**Calculated density of states near the Fermi level and lattice parameter a of crystals with the Heusler structure**

Calculated values of density of states near the Fermi level and lattice parameter a are reported here for 6 crystals with the Heusler structure. All calculations used MS2 as implemented in GPAW 26.7.0.

<table>
<tr><th>crystal</th><th>DOS within 0.2 eV of the Fermi level (states/eV per atom)</th><th>a (Å)</th></tr>
<tr><td>LiCu2Ge</td><td>0.2</td><td>5.81</td></tr>
<tr><td>Ga2RhRu</td><td>0.3</td><td>5.99</td></tr>
<tr><td>LiGa2Ru</td><td>0.4</td><td>5.99</td></tr>
<tr><td>ScAlPd2</td><td>0.5</td><td>6.34</td></tr>
<tr><td>ScGaPd2</td><td>0.5</td><td>6.32</td></tr>
<tr><td>ScInPd2</td><td>0.5</td><td>6.51</td></tr>
</table>

The largest lattice parameter a in the table belongs to ScInPd2 (6.51 Å), the smallest to LiCu2Ge (5.81 Å). The data show a tendency for lattice parameter a to increase with density of states near the Fermi level: entries with a higher density of states near the Fermi level mostly have a larger lattice parameter a. The 3 crystals that contain palladium have a mean lattice parameter a of 6.39 Å. For the others the mean is 5.93 Å. Replacing one element by the next member of its group does not shift the lattice parameter a consistently: ScAlPd2 6.34 Å, ScGaPd2 6.32 Å, ScInPd2 6.51 Å.